Calculations with MACE-MPA-0 in MACE 0.3.16 gave the Young's modulus, longitudinal speed of sound and Debye temperature of 8 crystals that contain strontium. The table shows the results. The mean atomic mass comes from the chemical formula, not from the calculations. Some of these crystals exist only on paper. Calculations of this kind do not show which of them can be made.

| crystal | structure | Young's modulus (GPa) | longitudinal speed of sound (km/s) | elastic Debye temperature (K) | mean atomic mass (u) |
|---|---|---|---|---|---|
| Ba2SrCa15 | C2/m | 18 | 3.57 | 176.6 | 53.53 |
| BaSrAlGa7 | Cm | 65 | 3.81 | 254.6 | 74.00 |
| Sr2CaPbO | P4/mmm | 83 | 4.11 | 276.8 | 87.70 |
| BaNa3Sr2P3 | Amm2 | 64 | 4.75 | 309.4 | 52.72 |
| Sr2ZrHfP4 | P-1 | 122 | 5.30 | 358.9 | 71.11 |
| Sr2TaRuO6 | P4/mmm | 174 | 5.98 | 434.3 | 55.33 |
| SrAsNO2 | P4/mmm | 250 | 6.93 | 608.5 | 41.71 |
| Sr2SiGeO6 | Fm-3m | 305 | 7.69 | 698.9 | 37.19 |

If we sort the table by Debye temperature, it is also sorted by longitudinal speed of sound. No crystal is out of place.